Calculations with MACE-MPA-0 in MACE give the Young's modulus, elastic constant C11, elastic constant C12 and Debye temperature of the 11 crystals of three elements shown in the table.

```
crystal,structure,Young's modulus (GPa),C11 (GPa),C12 (GPa),elastic Debye temperature (K)
VSiGe,P4mm,238.0,227.27,107.36,548
Ge3Sn3N8,P-6,125.7,182.75,95.09,398
Na4PtO4,I4/m,44.8,49.17,17.90,265
Ca3TiO5,I4/mcm,101.0,145.34,43.64,473
Ta2NbCo9,R3m,266.9,401.45,183.09,436
CdCuO2,R3m,50.8,130.97,85.42,240
ScSb5O12,R-3m,89.7,178.19,62.29,338
Zn5CdO6,P3m1,91.9,162.65,95.13,347
CuRu2Sn,Heusler,186.2,231.62,148.45,348
Si5GeC4,I-4m2,223.4,330.49,45.55,713
Ni8Si7Ge,R3,164.2,271.55,139.07,448
```

A higher elastic constant C11 mostly goes with a higher Young's modulus in this table. An exception: ScSb5O12 has a higher elastic constant C11 than Ca3TiO5 (178.19 GPa and 145.34 GPa), but the Young's modulus of ScSb5O12, 89.7 GPa, is lower than that of Ca3TiO5, 101.0 GPa. A further exception is Ni8Si7Ge. Its elastic constant C11 is higher than that of VSiGe (271.55 GPa against 227.27 GPa), yet its Young's modulus is lower (164.2 GPa against 238.0 GPa). Averaged over the 5 crystals that contain oxygen, the Young's modulus is 75.6 GPa, compared with 200.7 GPa for the remaining crystals. Of all entries, Ta2NbCo9 has the highest Young's modulus (266.9 GPa) and Na4PtO4 the lowest (44.8 GPa).